**Calculated formation energy, volume per atom and maximum atomic spin moment for crystals of space group Pnma**

For 11 crystals of space group Pnma, the formation energy, volume per atom and maximum atomic spin moment were computed at the PBE level in VASP 6.6.1 and are listed here. The mean atomic mass needed no calculation beyond the formula.

```
crystal     formation energy (eV/atom)  mean atomic mass (u)  volume per atom (Å³)  max. spin moment of an atom (μB)
La2Sc2FeRh                       -0.24                    88                  23.3                               1.2
ZrNiSb                           -0.64                    91                  18.0                               0.0
BaSrNi4                           0.09                    77                  17.8                               0.0
LuGaNi                           -0.66                   101                  17.1                               0.0
ZrNiAs                           -0.90                    75                  15.5                               0.0
SrInNi5                          -0.08                    71                  15.2                               0.4
NbNiAs                           -0.53                    76                  14.4                               0.0
YNi5Sb                           -0.37                    72                  14.3                               0.0
HfCoP                            -1.14                    89                  13.6                               0.0
MnCo3Ge2                         -0.14                    63                  12.4                               3.1
MnNi3C3                           0.44                    38                   9.6                               2.8
```

The volume per atom ranged from 9.6 Å³ for MnNi3C3 to 23.3 Å³ for La2Sc2FeRh. In most cases, the crystals with the higher mean atomic mass also showed the larger volume per atom. Comparing HfCoP with ZrNiAs gave an exception. HfCoP had a higher mean atomic mass, 89 u against 75 u, and still a volume per atom that was smaller, 13.6 Å³ against 15.5 Å³. La2Sc2FeRh and HfCoP were close in mean atomic mass, at 88 u and 89 u, yet far apart in volume per atom, at 23.3 Å³ and 13.6 Å³.